### Log entry: maximum shift of a host atom and defect formation energy of oxygen interstitials

The numbers in this table are calculated, not measured: maximum shift of a host atom and defect formation energy for 12 oxygen interstitials, from SevenNet-0 runs in SevenNet.

```
crystal	crystal structure	defect	max. shift of a host atom (Å)	defect formation energy (eV)
MgZn3Cd2O6	Cm	O interstitial, cell of 37 atoms	0.838	0.94
ZnO	P4_2/mnm	O interstitial, +3% biaxial strain in the (001) plane, cell of 33 atoms	0.795	1.50
In2CdO4	Imma	O interstitial, cell of 29 atoms	0.716	1.55
Si3GeO8	C2	O interstitial, cell of 25 atoms	0.643	2.01
MgTiTa2O8	P2	O interstitial, cell of 25 atoms	0.632	1.96
MgS	rock salt	O interstitial, cell of 33 atoms	0.627	-0.52
SiGe3	P3m1	O interstitial, cell of 33 atoms	0.500	-1.99
Pb3SeS2	P-3m1	O interstitial, cell of 37 atoms	0.454	-0.55
HfSi	Pnma	O interstitial, cell of 33 atoms	0.259	-2.40
Pd	fcc	O interstitial, cell of 28 atoms	0.240	0.89
PdPtSi	I-4m2	O interstitial, +3% biaxial strain in the (001) plane, cell of 25 atoms	0.197	0.43
Mg14SiSb	P-6m2	O interstitial, cell of 33 atoms	0.123	-4.42
```

Maximum shift of a host atom and defect formation energy tend to go up together here: where the maximum shift of a host atom is larger, the defect formation energy is mostly higher as well. Not every pair follows it. For the O interstitial in MgZn3Cd2O6 the maximum shift of a host atom is 0.838 Å and for the O interstitial in Si3GeO8 it is 0.643 Å, but the defect formation energy of the O interstitial in MgZn3Cd2O6 (0.94 eV) is lower than that of the O interstitial in Si3GeO8 (2.01 eV). For the record: neutral defects only, and the energies assume atoms are exchanged with the pure elements.